Lattice parameter a and band gap for a set of crystals of space group I4/mcm that contain lead

For 11 crystals of space group I4/mcm that contain lead, lattice parameter a and band gap were calculated with r2SCAN using the unnamed code. The results are given below.

```
crystal  a (Å)  band gap (eV)
CoPb2     6.61            0.0
PtPb2     7.00            0.0
ZnPbSe2   7.50            0.0
BePbS2    7.13            0.0
ZnPbS2    7.20            0.0
ZnPbTe2   8.03            0.2
PbS2      6.15            0.3
MgPbS2    7.26            0.3
CdPbS2    7.28            0.4
HgPbS2    7.27            0.5
HfPbO3    5.78            2.6
```

Of all entries, ZnPbTe2 shows the largest lattice parameter a (8.03 Å) and HfPbO3 the smallest (5.78 Å). Sorting the entries by lattice parameter a does not produce any clear trend in band gap.

Averaged over the 3 entries that contain zinc, the lattice parameter a is 7.58 Å, compared with 6.81 Å for the rest. Replacing one element by the next member of its group does not shift the lattice parameter a consistently: ZnPbS2 7.20 Å, CdPbS2 7.28 Å, HgPbS2 7.27 Å.